Computed net spin moment per atom and formation energy for crystals that contain thallium

Here we summarize PBE+U calculations in VASP 6.6.1 of the net spin moment per atom and formation energy for 9 crystals that contain thallium. Unlike the other columns, the mean atomic mass is taken from the formula rather than calculated.

| crystal | net moment per atom (μB) | mean atomic mass (u) | formation energy (eV/atom) |
|---|---|---|---|
| TlFeMo2O8 (P-3m1) | 0.42 | 48.3 | -1.91 |
| Na11Mn2Tl3O9 (P3) | 0.40 | 44.8 | -1.41 |
| Li4CrTlO4 (Fmm2) | 0.30 | 34.8 | -1.80 |
| Hf2TlFeF11 (C2/m) | 0.27 | 55.1 | -3.57 |
| Ti2VTl6F18 (P-3m1) | 0.04 | 63.5 | -2.91 |
| MnTl3ReO8 (Cm) | 0.00 | 75.6 | -1.55 |
| MnTl2O2F (C2/m) | 0.00 | 85.8 | -1.53 |
| VTlAgO4 (Pnma) | 0.00 | 61.0 | -1.54 |
| VInTlO4 (P-3m1) | 0.00 | 62.0 | -1.70 |

Crystals with a larger net spin moment per atom mostly have a lower mean atomic mass, though the trend is not strict. One exception is TlFeMo2O8, with a net spin moment per atom of 0.42 μB and a mean atomic mass of 48.3 u, compared with Li4CrTlO4, with a net spin moment per atom of 0.30 μB and a mean atomic mass of 34.8 u. Its net spin moment per atom is larger, but its mean atomic mass is higher. Averaged over the 3 crystals that contain vanadium, the net spin moment per atom is 0.01 μB. For the rest of the table it is 0.23 μB.